**Computed mean nearest-neighbour distance, lattice parameter c and Fermi velocity of crystals of the WC type**

Calculations with PBEsol in Quantum ESPRESSO 7.5 supplied the mean nearest-neighbour distance, lattice parameter c and Fermi velocity of the 10 crystals of the WC type shown in the table.

```
crystal,mean nearest-neighbour distance (Å),c (Å),mean Fermi velocity (×10⁵ m/s)
AlCo,2.4416,3.759,4.49
AlP,2.5436,3.033,11.52
GaP,2.5746,3.114,10.62
ZnPt,2.6236,4.104,7.11
NbCo,2.6395,4.208,3.22
TaCu,2.7552,4.536,4.83
AgAu,2.8658,4.730,12.46
ZrGa,2.9457,4.709,3.42
PbTe,3.2444,4.143,5.18
PbSb,3.3457,5.808,11.23
```

No consistent trend connects the Fermi velocity with the mean nearest-neighbour distance in this table.